### Computed values: mean nearest-neighbour distances of crystals of space group P3m1

MACE 0.3.16 was used with MACE-MPA-0 to calculate the mean nearest-neighbour distances of 15 crystals of space group P3m1. The table gives the results. The mean atomic mass was worked out from the formula. The calculations did not produce it.

| crystal | mean atomic mass (u) | mean nearest-neighbour distance (Å) |
|---|---|---|
| Ti3GeO8 | 28.7 | 1.79 |
| TiSi2SnO8 | 29.2 | 1.67 |
| YAlP2 | 44.5 | 2.46 |
| Zn3SnO4 | 47.4 | 2.04 |
| Al2GaCu2 | 50.2 | 2.47 |
| YGaP2 | 55.1 | 2.49 |
| ZnSn2S3 | 66.5 | 2.52 |
| Mg5PbSe6 | 66.9 | 2.63 |
| ZnCd2HgO4 | 69.3 | 2.14 |
| LaAgSO | 73.7 | 2.40 |
| AlCoAg2 | 75.4 | 2.60 |
| Zn3Hg3SeS5 | 86.4 | 2.45 |
| FePb2TeSe2 | 126.0 | 2.88 |
| InAuSb2 | 138.8 | 2.76 |
| GeSnPb4 | 170.0 | 2.86 |

FePb2TeSe2 has the largest mean nearest-neighbour distance in the table, at 2.88 Å. TiSi2SnO8 has the smallest, at 1.67 Å. Where the mean nearest-neighbour distance is larger, the mean atomic mass is mostly higher too. Check Al2GaCu2 and ZnCd2HgO4 for yourself. Al2GaCu2 has the larger mean nearest-neighbour distance (2.47 Å, against 2.14 Å for ZnCd2HgO4), yet its mean atomic mass (50.2 u) is lower than that of ZnCd2HgO4 (69.3 u). Another counterexample is YGaP2 compared with LaAgSO. YGaP2 has the larger mean nearest-neighbour distance (2.49 Å vs. 2.40 Å). Its mean atomic mass is lower (55.1 u vs. 73.7 u).